Fermi velocity and mean nearest-neighbour distance of elemental crystals

Below, 18 elemental crystals are listed together with their Fermi velocity and mean nearest-neighbour distance. All values were obtained from calculations with PBEsol in VASP 6.6.1.

```
crystal        mean Fermi velocity (×10⁵ m/s)  mean nearest-neighbour distance (Å)
Sr (P6_3/mmc)                           2.353                               4.1765
Bi (fcc)                               12.795                               3.4979
Bi (hcp)                               11.026                               3.4559
Bi (I4_1/amd)                          14.762                               3.2415
Bi (Pmma)                              15.120                               3.2159
Sc (R-3m)                               2.079                               3.1700
Mg (I4/mmm)                            10.428                               3.0845
Sb (I4_1/amd)                          13.726                               3.0830
Hg (P6/mmm)                            11.313                               3.0423
In (I4_1/amd)                          13.117                               3.0388
As (bcc)                               14.977                               2.8662
Ag (R-3m)                              13.180                               2.8500
Pt (Cmcm)                               3.934                               2.7250
Ga (Cmcm)                              13.044                               2.6856
Se (C2/m)                               5.999                               2.6654
Ru (Fmm2)                               5.895                               2.5776
Mo (P6/mmm)                             4.216                               2.5330
Cr (fcc)                                3.331                               2.5280
```

The Fermi velocity and the mean nearest-neighbour distance vary largely independently of each other in the table. The Fermi velocity ranges from 2.079 ×10⁵ m/s for Sc to 15.120 ×10⁵ m/s for Bi (Pmma).